We calculated the formation energy and volume per atom of 11 crystals of two elements with vdW-DF-C09, running the calculations in SIESTA. The table gathers the results. Note the difference in origin: the mean atomic mass follows from the formula, not from the calculations.

```
crystal	mean atomic mass (u)	formation energy (eV/atom)	volume per atom (Å³)
RuSi (P2_13)	64.58	-0.6474	13.138
Au2S3 (Fdd2)	98.02	0.0092	20.017
WO3 (P4/nmm)	57.96	-2.3151	13.990
SnO2 (fluorite)	50.24	-1.6295	11.306
RuW (WC type)	142.45	0.0941	14.651
WO3 (ReO3 type)	57.96	-2.2962	13.870
TiSn (NiAs type)	83.29	-0.1205	21.888
TaSe4 (P4/mcc)	99.37	-0.5286	22.277
CdN2 (Pna2_1)	46.81	0.3083	11.966
WAs2 (I4/mmm)	111.23	0.2488	17.980
NaN3 (C2/m)	16.25	-0.4067	13.776
```

For volume per atom, the table runs from 11.306 Å³ for SnO2 up to 22.277 Å³ for TaSe4. Sort the rows by mean atomic mass and the volume per atom mostly climbs along with it, so a higher mean atomic mass usually means a larger volume per atom. Not every pair follows this rule. RuW has a higher mean atomic mass than TiSn (142.45 u against 83.29 u), yet its volume per atom is smaller: 14.651 Å³ against 21.888 Å³. Group the crystals by whether they contain oxygen. The 3 that do have a mean volume per atom of 13.055 Å³, the others one of 16.962 Å³.